## Calculated electron affinity, minimum direct gap and ionisation energy of films with (10-10) faces

Calculations with r2SCAN in the unnamed code gave the electron affinity, minimum direct gap and ionisation energy of 15 films with (10-10) faces, which the table reports. The crystal structures were relaxed beforehand with PBEsol.

| crystal | crystal structure | film | electron affinity (eV) | minimum direct gap (eV) | ionisation energy (eV) |
|---|---|---|---|---|---|
| Cs5RbCl6(10-10) | P-3m1 | 12.6 Å | 1.612 | 4.1 | 5.6 |
| MgO(10-10) | – | 12 Å, Mg at the surface | 1.759 | 3.7 | 5.5 |
| Mg3ZnO4(10-10) | – | 12 Å, Zn at the surface | 3.250 | 3.2 | 5.9 |
| Hf3As2S3(10-10) | P-62m | 6.2 Å | 3.428 | 0.4 | 3.6 |
| AlGa4N5(10-10) | – | 14 Å, Al at the surface | 3.430 | 2.3 | 5.6 |
| Ga4BN5(10-10) | – | 14 Å, B at the surface | 3.826 | 2.3 | 6.1 |
| GaN(10-10) | wurtzite | 11.0 Å | 3.885 | 2.0 | 5.9 |
| CdTe(10-10) | P3_121 | 17.0 Å | 3.890 | 1.1 | 5.0 |
| Ga4InN5(10-10) | – | 14 Å, In at the surface | 4.032 | 0.8 | 4.9 |
| Sn3Te2S(10-10) | P-3m1 | 15.0 Å | 4.096 | 0.2 | 4.3 |
| Pb2SeS(10-10) | R-3m | 6.1 Å | 4.153 | 0.4 | 4.4 |
| AlGa3In2N6(10-10) | P31m | 4.9 Å | 4.215 | 1.1 | 5.3 |
| Sn3Te2Se(10-10) | P-3m1 | 7.6 Å | 4.371 | 0.7 | 5.0 |
| CdSe(10-10) | wurtzite | 18.6 Å | 4.535 | 1.4 | 5.9 |
| WTeO6(10-10) | R-3 | 5.9 Å | 6.541 | 2.4 | 8.9 |

Ordering the crystals by ionisation energy shows that the minimum direct gap is generally larger where the ionisation energy is higher. The tendency does not hold for Ga4BN5(10-10) compared with Cs5RbCl6(10-10). Although the ionisation energy of Ga4BN5(10-10) is higher, at 6.1 eV against 5.6 eV, its minimum direct gap of 2.3 eV is smaller than the 4.1 eV of Cs5RbCl6(10-10). Of all entries, Cs5RbCl6(10-10) has the largest minimum direct gap (4.1 eV) and Sn3Te2S(10-10) the smallest minimum direct gap (0.2 eV).